Calculated change in volume per atom and maximum atomic spin moment for point defects in crystals that contain oxygen

This table reports calculated change in volume per atom and maximum atomic spin moment for 9 point defects in crystals that contain oxygen. The calculations used PBE in VASP 6.6.1.

```
crystal    crystal structure                      defect  change in volume (%)  max. spin moment of an atom (μB)
CdFeO2                  R-3m                       25% N                  −1.6                             3.692
GaInCdO4                Imma   N-doped, cell of 28 atoms                   0.4                             0.400
MgZn2O3               P6_3mc  Mn-doped, cell of 36 atoms                   0.5                             4.340
WO3                ReO3 type   N-doped, cell of 32 atoms                   0.6                             0.435
NiO                rock salt  Cr-doped, cell of 32 atoms                   0.8                             2.873
ScTaSi2O8              I-4m2                      25% Al                   1.9                             0.136
VAlO4                  I-4m2  Zn-doped, cell of 30 atoms                   3.2                             0.141
ScGaO3                   R3c  Hg-doped, cell of 40 atoms                   3.8                             0.111
TiSnPb2O6               I4mm                     16.7% F                   9.3                             0.296
```

The change in volume per atom ranges from −1.6 % for CdFeO2 with 25% N to 9.3 % for TiSnPb2O6 with 16.7% F. For the majority of entries, a larger maximum atomic spin moment is accompanied by a smaller change in volume per atom. Cr-doped NiO and N-doped GaInCdO4 depart from this tendency. Cr-doped NiO has the larger maximum atomic spin moment (2.873 μB against 0.400 μB), yet its change in volume per atom (0.8 %) is larger than that of N-doped GaInCdO4 (0.4 %).